### Films that contain tin: surface energy, mean nearest-neighbour distance and ionisation energy

The data set covers 7 films that contain tin. Their surface energy, mean nearest-neighbour distance and ionisation energy are computed values, from PBEsol calculations run in VASP.

| crystal | crystal structure | film | surface energy (J/m²) | mean nearest-neighbour distance (Å) | ionisation energy (eV) |
|---|---|---|---|---|---|
| Cs2SnCl6(110) | Fm-3m | 11.0 Å | 0.097 | 2.6938 | 7.1 |
| ZrSnS4(110) | Imma | 7.7 Å | 0.420 | 2.4422 | 6.2 |
| HfSnS4(110) | Imma | 7.7 Å | 0.454 | 2.4387 | 6.2 |
| ZnSnP2(110) | I-42d | 8.0 Å | 0.793 | 2.3760 | 5.2 |
| MgSnPbSe3(11-20) | P3m1 | 4.1 Å | 0.242 | 2.6741 | 5.1 |
| SnGeSiC(11-20) | P3m1 | 3.7 Å | 0.851 | 1.9924 | 4.8 |
| ZnSnSb2(11-20) | R3m | 4.4 Å | 0.441 | 2.6567 | 4.8 |

At 2.6938 Å, the mean nearest-neighbour distance of Cs2SnCl6(110) is the largest in the table, whereas that of SnGeSiC(11-20), at 1.9924 Å, is the smallest. On the whole, surface energy and mean nearest-neighbour distance move in opposite directions: where the surface energy is higher, the mean nearest-neighbour distance tends to be smaller. ZnSnSb2(11-20) and ZrSnS4(110) go against this tendency. The surface energy of ZnSnSb2(11-20) is higher (0.441 J/m² compared with 0.420 J/m²), but its mean nearest-neighbour distance, at 2.6567 Å, is larger than the 2.4422 Å of ZrSnS4(110).